For 10 crystals of space group Pm, the mean nearest-neighbour distance, shear modulus and bulk modulus have been calculated with SevenNet-l3i5, using SevenNet. The results are collected in the table below.

| crystal | mean nearest-neighbour distance (Å) | shear modulus (GPa) | bulk modulus (GPa) |
|---|---|---|---|
| Be2Si2As3P | 2.27 | 37.7 | 78.7 |
| Zn7HgSe8 | 2.50 | 19.3 | 54.1 |
| FeOsSb3As | 2.50 | 44.0 | 112.5 |
| MnCoNi2B4 | 1.95 | 91.4 | 278.8 |
| Si2Ge3SnN8 | 1.81 | 68.7 | 140.2 |
| AlGaSb2N4 | 1.98 | 35.2 | 74.8 |
| Mg2ZnCdO4 | 2.02 | 36.2 | 109.4 |
| NiRu3Si3Ge | 2.41 | 66.0 | 190.8 |
| MnCoBiSb3 | 2.60 | 23.3 | 65.5 |
| NiPt3Si2Ge2 | 2.42 | 30.3 | 155.5 |

The values of shear modulus are bounded by those of MnCoNi2B4 and Zn7HgSe8, at 91.4 GPa and 19.3 GPa respectively. Crystals with a higher bulk modulus tend to have a higher shear modulus as well, although the relation is not strict. This does not hold for NiPt3Si2Ge2 and Be2Si2As3P. The bulk modulus is 155.5 GPa for NiPt3Si2Ge2 and 78.7 GPa for Be2Si2As3P, while the shear modulus is 30.3 GPa and 37.7 GPa, so the shear modulus of NiPt3Si2Ge2 is lower. A distinction can be drawn between the 3 crystals that contain nickel, with a mean shear modulus of 62.6 GPa, and the rest, with 37.8 GPa.